Comparing crystals of space group Pmmm that contain silver by lattice parameter b, lattice parameter c and volume per atom

The table below lists the lattice parameter b, lattice parameter c and volume per atom of 6 crystals of space group Pmmm that contain silver, all calculated with PBEsol in SIESTA.

| crystal | b (Å) | c (Å) | volume per atom (Å³) |
|---|---|---|---|
| Nb3AgPtW3 | 4.41 | 8.769 | 16.424 |
| Ta3AgPtW3 | 4.39 | 8.712 | 16.393 |
| AgPtW3Mo3 | 3.97 | 7.873 | 15.433 |
| GaNi2Cu2Ag3 | 4.00 | 7.125 | 13.486 |
| Al4CoNi2Ag | 5.87 | 5.984 | 12.731 |
| NiAg2Pd | 3.86 | 5.504 | 14.632 |

- One trend stands out: when the volume per atom is larger, the lattice parameter c is in most cases larger too.
- Exceptions do occur, such as NiAg2Pd compared with GaNi2Cu2Ag3. With 14.632 Å³ against 13.486 Å³, NiAg2Pd has the larger volume per atom, but its lattice parameter c (5.504 Å) is smaller than that of GaNi2Cu2Ag3 (7.125 Å).
- The largest lattice parameter c belongs to Nb3AgPtW3, at 8.769 Å. At the other end sits NiAg2Pd, whose lattice parameter c of 5.504 Å is the smallest in the table.
- On average, the lattice parameter c is 8.451 Å for the 3 crystals that contain tungsten and 6.204 Å for the remaining ones.